## Properties of films with (100) faces: band gap and electron affinity

Calculations with PBE+D4 in CP2K 2026.2 supplied the band gap and electron affinity shown below for 8 films with (100) faces. All structures used here had first been relaxed with PBEsol.

| crystal | crystal structure | film | band gap (eV) | electron affinity (eV) |
|---|---|---|---|---|
| CsCNO(100) | Pnma | 11.7 Å | 4.45 | 1.32 |
| SiO2(100) | Pna2_1 | 5.1 Å | 6.76 | 1.90 |
| CsSrBr3(100) | Pnma | 4.2 Å | 3.68 | 2.40 |
| In5Sb2As3(100) | I-4m2 | 4.4 Å | 0.96 | 3.79 |
| AlGa4As5(100) | I-4 | 18.0 Å | 0.95 | 4.00 |
| GaIn2As2N(100) | Imm2 | 5.8 Å | 0.67 | 4.18 |
| In3AsP2(100) | I-4m2 | 6.3 Å | 0.48 | 4.64 |
| Ga2O3(100) | C2/m | 11.9 Å | 2.24 | 4.77 |

As a rule, though not without exceptions, the crystals whose electron affinity is larger have the smaller band gap. The tendency does not hold for Ga2O3(100) and AlGa4As5(100). With an electron affinity of 4.77 eV, Ga2O3(100) exceeds AlGa4As5(100) (4.00 eV), while its band gap of 2.24 eV is larger than the 0.95 eV of AlGa4As5(100). At one end of the range stands SiO2(100), with a band gap of 6.76 eV. At the other stands In3AsP2(100), with 0.48 eV. Splitting the table gives a mean band gap of 0.77 eV for the 4 crystals that contain arsenic and of 4.28 eV for all others.